Here are 6 copper-doped crystals with their substitution energy, change in volume per atom and distance to the site's neighbours. Every value comes from an r2SCAN+D3(BJ) calculation run in the unnamed plane-wave code.

| crystal | crystal structure | defect | substitution energy (eV) | change in volume (%) | mean distance to neighbours (Å) |
|---|---|---|---|---|---|
| GeO2 | rutile | Cu-doped, cell of 24 atoms | 5.53 | 0.726 | 1.908 |
| SiSe2 | Ibam | Cu-doped, cell of 36 atoms | 3.11 | -1.447 | 2.323 |
| SnS2 | P6_3mc | Cu-doped, cell of 24 atoms | 2.85 | -2.912 | 2.419 |
| CdCl2 | P-4m2 | Cu-doped, cell of 24 atoms | 2.19 | -2.497 | 2.247 |
| ThAl2Au2 | P4/nmm | Cu-doped, cell of 30 atoms | 0.98 | -0.967 | 2.449 |
| Al2Au | antifluorite | Cu-doped, cell of 48 atoms | 0.87 | -0.806 | 2.485 |

A higher substitution energy mostly comes with a smaller distance to the site's neighbours. The trend does not hold for Cu-doped SiSe2 and Cu-doped CdCl2. With 3.11 eV against 2.19 eV, Cu-doped SiSe2 is the one whose substitution energy is higher, but its distance to the site's neighbours is larger (2.323 Å against 2.247 Å). No crystal in the table exceeds the distance to the site's neighbours of Cu-doped Al2Au, at 2.485 Å, and none falls below that of Cu-doped GeO2, at 1.908 Å. The defect energies are for neutral defects, with atoms exchanged with the pure elements.